The table below lists minimum direct gaps for 19 crystals of space group P-43m, calculated with r2SCAN in VASP. Structural relaxation had been carried out earlier with PBEsol, not with the method of these calculations. The column for mean atomic mass is obtained from the formula of each crystal and not from the calculations.

| crystal | mean atomic mass (u) | minimum direct gap (eV) |
|---|---|---|
| Cd3HgTe4 | 131.03 | 0.787 |
| TaCu3Te4 | 110.25 | 1.750 |
| Cd3HgSe4 | 106.71 | 0.619 |
| Rb4HfSe4 | 92.92 | 3.200 |
| Zr3HfSe8 | 90.33 | 0.836 |
| Cd3HgS4 | 83.26 | 1.108 |
| Sr4GeBr4 | 82.53 | 0.434 |
| Rb4TiSe4 | 78.40 | 2.570 |
| Ga3InAs4 | 77.96 | 0.588 |
| SiGe7 | 67.06 | 0.696 |
| Ca4GeBr4 | 61.40 | 0.751 |
| Zr3HfS8 | 59.05 | 1.280 |
| GaAl3As4 | 56.29 | 1.698 |
| Si3Ge5 | 55.93 | 0.736 |
| SiSn3C4 | 54.03 | 2.030 |
| Ga3InN4 | 47.50 | 1.386 |
| Si5Ge3 | 44.79 | 0.702 |
| Si7Ge | 33.65 | 0.578 |
| Si3C5 | 18.04 | 1.716 |

Of all entries, Rb4HfSe4 has the largest minimum direct gap (3.200 eV) and Sr4GeBr4 the smallest (0.434 eV). The values of the minimum direct gap and of the mean atomic mass appear unrelated in this table.